**Table of minimum direct gap and formation energy for crystals of space group P2_13**

Entries: 6 crystals of space group P2_13. For each, minimum direct gap and formation energy as calculated with PBE (SIESTA 5.4.2).

| crystal | minimum direct gap (eV) | formation energy (eV/atom) |
|---|---|---|
| OsSi | 0.557 | -0.331 |
| RuSi | 0.313 | -0.610 |
| Hg3PIO4 | 1.887 | -1.203 |
| Hg3PBrO4 | 2.607 | -1.268 |
| Hg3PClO4 | 2.885 | -1.300 |
| GaHO2 | 2.382 | -1.460 |

OsSi has the highest formation energy in the table, -0.331 eV/atom. GaHO2 has the lowest, -1.460 eV/atom. In most rows a larger minimum direct gap goes with a lower formation energy. Counterexample: minimum direct gap of OsSi is larger than that of RuSi (0.557 eV, 0.313 eV), yet the formation energy of OsSi is higher (-0.331 eV/atom, -0.610 eV/atom). 3 crystals contain phosphorus. Their mean formation energy is -1.257 eV/atom, against -0.800 eV/atom for the rest.